This table covers 13 crystals of space group P4/mmm that contain oxygen. The columns give volume per atom and density of states near the Fermi level, calculated with BLYP in SIESTA.

| crystal | volume per atom (Å³) | DOS within 0.2 eV of the Fermi level (states/eV per atom) |
|---|---|---|
| CoAgO2 | 11.948 | 1.232 |
| HfWO4 | 10.906 | 0.874 |
| Sr2HfNbO6 | 14.264 | 0.294 |
| Sr2ZrNbO6 | 14.436 | 0.274 |
| Sr2TiNbO6 | 13.262 | 0.236 |
| NbSnPb2O6 | 15.021 | 0.229 |
| Ca2LaNbO6 | 16.650 | 0.175 |
| Ca2NbSbO6 | 14.919 | 0.146 |
| Sr2NbSnO6 | 14.751 | 0.143 |
| TaPb2BiO6 | 16.469 | 0.128 |
| Ca2NbBiO6 | 15.894 | 0.122 |
| Sr2TaBiO6 | 16.284 | 0.084 |
| Ca2TaBiO6 | 15.834 | 0.084 |

In the series Sr2TiNbO6 0.236 states/eV per atom, Sr2ZrNbO6 0.274 states/eV per atom, Sr2HfNbO6 0.294 states/eV per atom, one element changes down its group. The density of states near the Fermi level rises at every step. Where the volume per atom is larger, the density of states near the Fermi level is mostly lower. Ca2LaNbO6 does not follow this. Its volume per atom is larger than that of Ca2TaBiO6, 16.650 Å³ against 15.834 Å³. Yet its density of states near the Fermi level is higher: 0.175 states/eV per atom against 0.084 states/eV per atom. A further exception follows. NbSnPb2O6 has a larger volume per atom than Sr2NbSnO6 (15.021 Å³ against 14.751 Å³). Its density of states near the Fermi level is higher (0.229 states/eV per atom against 0.143 states/eV per atom).